The following table contains the effective electron mass, band gap and effective hole mass of 7 crystals that contain boron. None of the values are measured. They were obtained from calculations with mBJ in VASP. Before these calculations, the structures had been relaxed with r2SCAN. The mean atomic mass needs no calculation, since it is determined by the formula of each crystal.

```
crystal     structure  electron mass (mₑ)  band gap (eV)  hole mass (mₑ)  mean atomic mass (u)
In2BN3         P6_3mc                 0.2            1.3            0.40                 47.08
Sc2PbB2S7         R32                 2.5            3.0            1.86                 45.26
InTlB2O6          R-3                 0.6            3.2            1.71                 43.68
Ga5BN6             R3                 0.3            3.4            0.64                 36.96
InBO3            R-3c                 0.5            4.9            1.85                 34.73
Sc3Al3B2N8         Pm                 0.5            3.0            1.44                 21.84
NaLiB2C2        P-6m2                 0.4            2.0            1.48                 12.60
```

- The values of effective electron mass span the interval between In2BN3, at 0.2 mₑ, and Sc2PbB2S7, at 2.5 mₑ.
- The effective electron mass and the effective hole mass tend to rise together: most crystals with a larger effective electron mass also have a larger effective hole mass.
- A case that does not fit is that of InTlB2O6 and InBO3. The effective electron mass is 0.6 mₑ for InTlB2O6 and 0.5 mₑ for InBO3, and the effective hole mass is 1.71 mₑ and 1.85 mₑ, so the crystal with the larger effective electron mass here has the smaller effective hole mass.
- Averaged over the 3 crystals that contain nitrogen, the effective electron mass is 0.3 mₑ. For the remaining crystals the mean is 1.0 mₑ.